**Crystals of four elements: net spin moment per atom and density**

Calculations with VASP at the PBEsol level have now been completed for 6 crystals of four elements, and the table gives their net spin moment per atom and density.

```
crystal              net moment per atom (μB)  density (g/cm³)
Al4CoPtRh2 (P4/mmm)                       0.1             9.06
AlRuBi2O6 (C2/m)                          0.1             9.15
PrNi2B2C (I4/mmm)                         0.3             7.47
CrPb2TeSe2 (P3m1)                         0.5             8.15
TiCo2SnO6 (R3)                            0.6             5.98
Co4PdPt2Ir (P2/m)                         1.1            14.94
```

Across these crystals, net spin moment per atom does not follow density in any obvious way.